Listed below are 8 crystals of space group C2/m with their net spin moment per atom and volume per atom, all calculated with r2SCAN using the unnamed code.

```
crystal    net moment per atom (μB)  volume per atom (Å³)
V3IrO8                        0.167                  9.95
NaCrO2                        0.000                 10.11
V3MoO8                        0.417                 10.20
V3WO8                         0.417                 10.32
Na2CoSnO4                     0.375                 11.32
Fe3Ni2                        1.956                 11.33
Mn2As2O7                      0.909                 12.63
CoPd                          1.182                 13.13
```

In general, the net spin moment per atom is larger where the volume per atom is larger. Na2CoSnO4 and V3MoO8 are one exception to this tendency: Na2CoSnO4 has the larger volume per atom (11.32 Å³ against 10.20 Å³), yet its net spin moment per atom is smaller (0.375 μB against 0.417 μB). The largest volume per atom in the table belongs to CoPd, at 13.13 Å³, and the smallest to V3IrO8, at 9.95 Å³.